### Computed bulk modulus and formation energy of selected crystals of four elements

For 10 crystals of four elements, the table lists bulk modulus and formation energy as calculated at the PET-MAD-S 1.6 level in UPET. The mean atomic mass needs no calculation. I derived it from the formula of each crystal.

| crystal | bulk modulus (GPa) | formation energy (eV/atom) | mean atomic mass (u) |
|---|---|---|---|
| Na3Li3Br2Cl4 (C2/m) | 28 | -1.9975 | 32.62 |
| Cs2Pb2I3Br3 (Pmc2_1) | 14 | -1.4833 | 130.06 |
| KYCdAs2 (Cmc2_1) | 47 | -0.9097 | 78.05 |
| MgCd2HgS4 (Amm2) | 58 | -0.8858 | 72.24 |
| HfSnTe2S2 (Imma) | 35 | -0.7915 | 102.75 |
| Al4SbAs2P (Cm) | 65 | -0.5139 | 51.31 |
| TiIr4RuW2 (Pmm2) | 258 | -0.4181 | 160.69 |
| Sn8Te4Se3S (C2/m) | 43 | -0.3370 | 108.07 |
| Al5Ga3Sb4As4 (Cm) | 58 | -0.1915 | 70.68 |
| AlAg12SiSb2 (Fmm2) | 89 | 0.0881 | 99.56 |

The bulk modulus is highest for TiIr4RuW2 and lowest for Cs2Pb2I3Br3. As a rule, a higher bulk modulus goes with a higher formation energy in this table, with some exceptions. The tendency does not hold for MgCd2HgS4 and Sn8Te4Se3S. Although MgCd2HgS4 has the higher bulk modulus, 58 GPa compared with 43 GPa, its formation energy of -0.8858 eV/atom is lower than the -0.3370 eV/atom of Sn8Te4Se3S. There is a further exception in my results. For KYCdAs2 I obtain a bulk modulus of 47 GPa and a formation energy of -0.9097 eV/atom, whereas for HfSnTe2S2 the values are 35 GPa and -0.7915 eV/atom. So KYCdAs2 has the higher bulk modulus, yet its formation energy is lower than that of HfSnTe2S2.